## Computed density of states near the Fermi level, mean nearest-neighbour distance, work function and surface energy for films with (110) faces

The table that follows gathers 8 films with (110) faces together with their density of states near the Fermi level, mean nearest-neighbour distance, work function and surface energy. The values are not measured but calculated, with PW91 as implemented in SIESTA 5.4.2.

| crystal | crystal structure | film | DOS within 0.2 eV of the Fermi level (states/eV per atom) | mean nearest-neighbour distance (Å) | work function (eV) | surface energy (J/m²) |
|---|---|---|---|---|---|---|
| Au(110) | bcc | 4.7 Å | 0.34 | 2.87 | 5.3 | 1.123 |
| Ni2CuIr(110) | Pmmm | 6.3 Å | 1.73 | 2.52 | 5.0 | 2.243 |
| Co2NiIr(110) | Pmmm | 6.3 Å | 1.42 | 2.49 | 4.9 | 2.342 |
| AgAu(110) | P4/mmm | 6.2 Å | 0.37 | 2.90 | 4.4 | 1.145 |
| NiW(110) | P4/mmm | 11.3 Å | 0.93 | 2.58 | 3.9 | 2.915 |
| Ti2CN(110) | P4/mmm | 4.2 Å | 0.37 | 2.08 | 3.1 | 1.658 |
| ScAg(110) | CsCl type | 7.3 Å | 1.20 | 2.90 | 3.1 | 1.256 |
| ZrNi(110) | Cmcm | 12.5 Å | 0.82 | 2.60 | 2.3 | 2.154 |

Looking down the table, I see that the crystals with a higher surface energy mostly show a higher density of states near the Fermi level too. Consider NiW(110) and Ni2CuIr(110). The surface energy is 2.915 J/m² for NiW(110) and 2.243 J/m² for Ni2CuIr(110), so NiW(110) has the higher surface energy. Its density of states near the Fermi level, however, is lower: 0.93 states/eV per atom, as against 1.73 states/eV per atom. If I take only the 4 crystals that contain nickel, the mean density of states near the Fermi level comes to 1.23 states/eV per atom. The remaining crystals give a mean of 0.57 states/eV per atom. No crystal in the table exceeds Ni2CuIr(110) in density of states near the Fermi level (1.73 states/eV per atom), and none falls below Au(110) (0.34 states/eV per atom).